# Comparison of formation energy, mean nearest-neighbour distance and density across crystals of space group R-3m

For 12 crystals of space group R-3m, the formation energy, mean nearest-neighbour distance and density were calculated with PET-OMat-S, using UPET 0.3.1, and the results are collected in the following table. The mean atomic mass is not a result of the calculations but follows directly from the chemical formula.

| crystal | formation energy (eV/atom) | mean nearest-neighbour distance (Å) | density (g/cm³) | mean atomic mass (u) |
|---|---|---|---|---|
| CoNiW4 | 0.721 | 2.4008 | 14.8 | 142 |
| MgPb | −0.032 | 3.2139 | 7.1 | 116 |
| CuAg3I4 | −0.210 | 2.9967 | 6.7 | 112 |
| Cs4PBr | −0.742 | 3.5633 | 3.3 | 107 |
| AgRu | 0.548 | 2.7470 | 11.2 | 104 |
| Ni4CuAuSn2 | −0.122 | 2.5679 | 10.8 | 92 |
| Sn5Se3S2 | −0.431 | 2.9782 | 5.6 | 89 |
| Mo2N | −0.287 | 2.1504 | 9.4 | 69 |
| PtSn3S8 | −0.400 | 2.4885 | 4.7 | 67 |
| Hf2Ti3N5 | −1.777 | 2.1775 | 9.1 | 57 |
| Zr2CN | −1.417 | 2.3242 | 6.9 | 52 |
| Ti4CN3 | −1.574 | 2.1301 | 5.2 | 31 |

The formation energy ranges from −1.777 eV/atom for Hf2Ti3N5 to 0.721 eV/atom for CoNiW4. Crystals with a higher formation energy are generally found to have a higher mean atomic mass as well, although the trend is not followed in every case. The trend does not hold for Mo2N and Cs4PBr: although Mo2N has the higher formation energy of the two (−0.287 eV/atom against −0.742 eV/atom), its mean atomic mass of 69 u is lower than the 107 u of Cs4PBr. If the crystals that contain nitrogen are taken separately, 4 in number, their mean formation energy is found to be −1.264 eV/atom, compared with −0.083 eV/atom for the remainder.